The table gives calculated values for 7 point defects in crystals that contain tantalum. It shows the change in volume per atom, substitution energy and distance to the site's neighbours. We used PET-OMAD-S in UPET for all of them.

\begin{tabular}{lrrrrr}
\hline
crystal & crystal structure & defect & change in volume (\%) & substitution energy (eV) & mean distance to neighbours (Å) \\
\hline
Ta2Nb4C3 & Cm & W-doped, cell of 27 atoms & -0.8 & 0.6 & 2.1498 \\
TaC & rock salt & Rh-doped, cell of 32 atoms & -0.6 & 3.8 & 2.1903 \\
TiTaAl6 & P4/mmm & W-doped, +1\% biaxial strain in the (001) plane, cell of 32 atoms & -0.6 & 1.0 & 2.8188 \\
TaNbN2 & P-6m2 & Hf-doped, cell of 36 atoms & 0.5 & -0.7 & 2.2464 \\
Ta2NbC3 & I4/mmm & B-doped, cell of 30 atoms & 0.5 & 0.1 & 2.2385 \\
Hf2Ta2NbC5 & R3m & Sc-doped, cell of 30 atoms & 0.5 & -0.4 & 2.2714 \\
Ta3NbC4 & Cmmm & P-doped, cell of 32 atoms & 2.8 & 1.3 & 2.4214 \\
\hline
\end{tabular}

The change in volume per atom does not tell us much about the substitution energy in this table. There is no clear pattern. The defect energies are for neutral defects. Atoms are exchanged with the pure elements.